**Computed maximum atomic spin moments for crystals that contain silicon**

For 20 crystals that contain silicon, the maximum atomic spin moments were calculated with SCAN using VASP. The results are tabulated below. The crystal structures had been relaxed with PBE before these calculations. The mean atomic mass in the table was not calculated in these runs. It follows from the formula.

| crystal | structure | mean atomic mass (u) | max. spin moment of an atom (μB) |
|---|---|---|---|
| CrSi | zinc blende | 40.0 | 2.57 |
| MnSi | zinc blende | 41.5 | 3.41 |
| CoMoSi | half-Heusler | 61.0 | 0.53 |
| CeCo2SiGe | I4mm | 71.7 | 0.74 |
| Co7SiGe | P3m1 | 57.0 | 1.87 |
| HfCoNiSi2 | I-4m2 | 70.5 | 1.04 |
| TmCo2Si2 | I4/mmm | 68.6 | 1.76 |
| Ti3Co3Si2Ge | P-6 | 49.9 | 0.55 |
| Fe3Si | Pm-3n | 48.9 | 2.60 |
| Ti3Co3SiGe2 | P-62m | 54.9 | 0.59 |
| Ti3Co3SiGe2 | P-6 | 54.9 | 0.70 |
| CrSi | P2_13 | 40.0 | 1.34 |
| GdCo2SiGe | I4mm | 75.2 | 6.92 |
| CrSi | P6_3/mmc | 40.0 | 2.35 |
| HfTiCoSi2 | I-4m2 | 68.3 | 1.23 |
| NaTiSi2O6 | C2/c | 22.3 | 0.86 |
| Hf3MoSi4 | Pm | 93.0 | 0.65 |
| CeFeSi | P4/nmm | 74.7 | 0.64 |
| Co2SiGe | P2_1/m | 54.6 | 0.68 |
| HfVNiSi2 | I-4m2 | 68.9 | 1.87 |

No clear tendency linked the maximum atomic spin moment to the mean atomic mass among these crystals.